## Density of states near the Fermi level and Fermi velocity of crystals of two elements

Logged here are 11 crystals of two elements with their density of states near the Fermi level and Fermi velocity, computed at the rSCAN level using GPAW. Before these calculations, all structures were relaxed with PBE. Unlike the other columns, the mean atomic mass is not a computed quantity but follows from the formula.

| crystal | structure | mean atomic mass (u) | DOS within 0.2 eV of the Fermi level (states/eV per atom) | mean Fermi velocity (×10⁵ m/s) |
|---|---|---|---|---|
| AlPd | CsCl type | 66.70 | 0.3 | 10.98 |
| FePt | CsCl type | 125.46 | 1.1 | 3.58 |
| TaC | zinc blende | 96.48 | 0.3 | 7.48 |
| CoCu2 | I4/mmm | 62.01 | 0.7 | 4.04 |
| CoRh | R-3m | 80.92 | 1.1 | 4.10 |
| CoAg | WC type | 83.40 | 0.5 | 5.52 |
| TaGe | zinc blende | 126.79 | 0.7 | 4.20 |
| MnPd | P4/mmm | 80.68 | 0.3 | 8.19 |
| CuPt | CsCl type | 129.31 | 0.9 | 3.28 |
| NbC | P6_3/mmc | 52.46 | 0.4 | 6.12 |
| Al2Sn | Immm | 57.56 | 0.4 | 14.77 |

On the whole, crystals with a higher density of states near the Fermi level have a lower Fermi velocity. The tendency is not without exceptions. Al2Sn goes against this: its density of states near the Fermi level is higher than that of TaC (0.4 states/eV per atom against 0.3 states/eV per atom), yet its Fermi velocity is higher (14.77 ×10⁵ m/s against 7.48 ×10⁵ m/s). The Fermi velocity is highest for Al2Sn (14.77 ×10⁵ m/s) and lowest for CuPt (3.28 ×10⁵ m/s).